Calculated transverse speed of sound, elastic constant C33 and elastic constant C12 for crystals of three elements

Calculations with MACE-MPA-0 in MACE were carried out for 13 crystals of three elements. The table lists the resulting transverse speed of sound, elastic constant C33 and elastic constant C12. Unlike the other columns, the mean atomic mass came directly from the composition.

\begin{tabular}{lrrrrr}
\hline
crystal & structure & transverse speed of sound (km/s) & C33 (GPa) & C12 (GPa) & mean atomic mass (u) \\
\hline
AgBO2 & I-42d & 3.4 & 228.84 & 119.8 & 37.67 \\
Ta5V5N12 & P321 & 3.5 & 336.37 & 160.8 & 60.34 \\
YSc3B8 & P6/mmm & 6.4 & 378.19 & 66.4 & 25.85 \\
Zr3RuN4 & I4/mmm & 3.5 & 389.68 & 150.4 & 53.85 \\
MnPtSn & P4\_2/mmc & 1.8 & 170.96 & 79.7 & 122.91 \\
TiFe2Pd & P4mm & 2.5 & 196.22 & 135.1 & 66.49 \\
TlBO3 & R-3c & 2.4 & 121.06 & 99.5 & 52.64 \\
SrPdO2 & P4/mmm & 2.7 & 100.52 & 118.7 & 56.51 \\
AlBiSe3 & R3c & 1.5 & 59.32 & 48.3 & 94.58 \\
Cu4GeP10 & R3m & 2.8 & 150.88 & 23.6 & 42.44 \\
AlGa2N3 & P-3m1 & 4.5 & 485.07 & 127.8 & 34.74 \\
Ga2Ni6B & P-62m & 2.9 & 202.51 & 128.7 & 55.82 \\
Sc2PN & P4/mmm & 4.9 & 319.09 & 113.5 & 33.72 \\
\hline
\end{tabular}

In most cases, the crystals with the higher elastic constant C33 also showed the higher transverse speed of sound. MnPtSn and SrPdO2 went against this trend. MnPtSn had the higher elastic constant C33 of the two (170.96 GPa against 100.52 GPa), yet its transverse speed of sound was lower: 1.8 km/s against 2.7 km/s.